# Exercise on crystals that contain platinum: mean nearest-neighbour distance, density, elastic constant C13 and elastic constant C12

The table below lists the mean nearest-neighbour distance, density, elastic constant C13 and elastic constant C12 of 10 crystals that contain platinum, all calculated with PET-OMat-S in UPET.

```
crystal             mean nearest-neighbour distance (Å)  density (g/cm³)  C13 (GPa)  C12 (GPa)
V2NiPtSi2 (R3m)                                   2.384              7.6      110.2        121
FeCoNiPt (R3m)                                    2.519             12.2      111.9        128
MnCoNiPt (P4/mmm)                                 2.537             12.2      127.5        138
Ni2PdPt (I4/mmm)                                  2.631             13.1      165.8        155
Al3AgPtRh (P4mm)                                  2.647              9.0      118.9        147
ScTaFe3Pt3 (P-4m2)                                2.689             13.8       80.7        117
Fe2Pd9Pt (P4/mmm)                                 2.718             11.8      125.5        129
LaPd3Pt2 (P6/mmm)                                 2.786             12.4       97.3        117
Y2Pt2BiSb (R3m)                                   2.860             10.0       61.0         63
PtBi4 (P4/nbm)                                    2.973             12.0       48.4         59
```

The elastic constant C12 ranges from 59 GPa for PtBi4 to 155 GPa for Ni2PdPt. In most cases, the crystal with the higher elastic constant C12 also has the higher elastic constant C13.

The tendency does not hold for Al3AgPtRh and MnCoNiPt. The elastic constant C12 of Al3AgPtRh is higher, 147 GPa against 138 GPa, but its elastic constant C13, 118.9 GPa, is lower than that of MnCoNiPt, 127.5 GPa. The 4 crystals that contain nickel have a mean elastic constant C12 of 136 GPa, the others one of 105 GPa.